Calculated with PBEsol in VASP, the formation energy and mean nearest-neighbour distance of 17 crystals of space group R-3m that contain molybdenum are collected in the table below.

| crystal | formation energy (eV/atom) | mean nearest-neighbour distance (Å) |
|---|---|---|
| Ta2VMoC4 | -0.431 | 2.1612 |
| TaMoC2 | -0.294 | 2.1934 |
| Hf2Mo3C5 | -0.409 | 2.1968 |
| Hf2WMo2C5 | -0.353 | 2.2036 |
| Zr2Mo2C3N | -0.530 | 2.2137 |
| Zr4MoN5 | -1.633 | 2.2386 |
| CoPtMo2Si2 | 0.128 | 2.4122 |
| LiMoS2 | -0.862 | 2.4675 |
| Al7Mo6 | -0.100 | 2.5353 |
| TiAl3Co3Mo | -0.233 | 2.5776 |
| Fe3Mo3Sn2 | 0.169 | 2.5888 |
| CuMo | 0.343 | 2.6430 |
| TiMo | 0.173 | 2.6583 |
| TaMo4 | 0.313 | 2.6702 |
| NbMo | 0.266 | 2.7112 |
| Ta2W4Mo | -0.121 | 2.7209 |
| W3Mo2 | -0.007 | 2.7229 |

Of all entries, CuMo reaches the highest formation energy (0.343 eV/atom) and Zr4MoN5 the lowest (-1.633 eV/atom). The mean nearest-neighbour distance and the formation energy mostly rise together across the table. LiMoS2 and TaMoC2 run against this tendency: LiMoS2 has the larger mean nearest-neighbour distance (2.4675 Å against 2.1934 Å), yet its formation energy is lower, -0.862 eV/atom against -0.294 eV/atom. The comparison of W3Mo2 with CuMo gives one more exception. Although W3Mo2 has the larger mean nearest-neighbour distance (2.7229 Å against 2.6430 Å), its formation energy is lower than that of CuMo (-0.007 eV/atom against 0.343 eV/atom).